Outward shift of the neighbours and maximum shift of a host atom for a set of point defects in crystals that contain phosphorus

The table below lists the outward shift of the neighbours and maximum shift of a host atom of 14 point defects in crystals that contain phosphorus, all of which were calculated with MACE-MPA-0 in MACE.

```
crystal     crystal structure                                                                  defect  mean outward shift of neighbours (Å)  max. shift of a host atom (Å)
Ga2In3As4P                R3m                              As vacancy (site 2 of 4), cell of 29 atoms                                -0.237                           0.61
AlP                 NiAs type                                             P vacancy, cell of 47 atoms                                 0.162                           0.16
FeP                      Pnma                                            Fe vacancy, cell of 31 atoms                                -0.045                           0.08
Nb4AsP3                    Cm                              Nb vacancy (site 2 of 4), cell of 23 atoms                                -0.046                           0.15
GaInP2                    R3m  In vacancy, +1.5% biaxial strain in the (0001) plane, cell of 27 atoms                                -0.226                           0.26
CaMnCoP2                I-4m2                                            Mn vacancy, cell of 24 atoms                                -0.046                           0.10
Al5As2P3                I-4m2                        Al-on-P antisite (site 1 of 2), cell of 50 atoms                                 0.156                           0.19
AsPTe3                      –                               Te-on-P antisite, sheet, cell of 30 atoms                                 0.212                           0.35
MgCdPCl            I2_12_12_1                                            Cd vacancy, cell of 31 atoms                                 0.939                           0.97
Ga4AsP3                  Amm2                        Ga-on-P antisite (site 1 of 2), cell of 32 atoms                                 0.040                           0.06
Al2InP3                  Imm2              Al-on-P antisite (next to 2 Al and 2 In), cell of 30 atoms                                 0.101                           0.18
Ga4As3P                    Cm                        P-on-As antisite (site 3 of 3), cell of 32 atoms                                -0.065                           0.09
In2PN                     R3m                                             N vacancy, cell of 27 atoms                                -0.024                           0.74
Al5As4P                    Cm                              As vacancy (site 3 of 4), cell of 29 atoms                                -0.356                           0.40
```

The outward shift of the neighbours ranges from -0.356 Å for the As vacancy in Al5As4P up to 0.939 Å for the Cd vacancy in MgCdPCl. No consistent trend links the outward shift of the neighbours to the maximum shift of a host atom across these crystals.